**Table of crystals of space group P3m1 with their computed minimum direct gap and density**

What you see in the table are the minimum direct gap and density of 12 crystals of space group P3m1, calculated with LDA using VASP 6.6.1.

```
crystal	minimum direct gap (eV)	density (g/cm³)
ZnCd3Te2Se2	0.176	5.91
Ga5InAs3P3	0.199	4.99
Al2BAsP2	0.630	3.11
ZnCd5Te6	0.641	6.00
CuSbPCl	0.774	5.26
Al2GaAs3	1.095	4.31
W3MoSeS7	1.147	7.54
W2TeSe3	1.238	9.79
Al2Ga2Se3S	1.520	4.18
La3ScO6	3.383	6.45
Ti3SnO8	3.569	2.17
LaScO3	3.812	5.85
```

The minimum direct gap and the density seem unrelated for these crystals, at least in any way the table makes clear. The minimum direct gap is largest for LaScO3 (3.812 eV) and smallest for ZnCd3Te2Se2 (0.176 eV).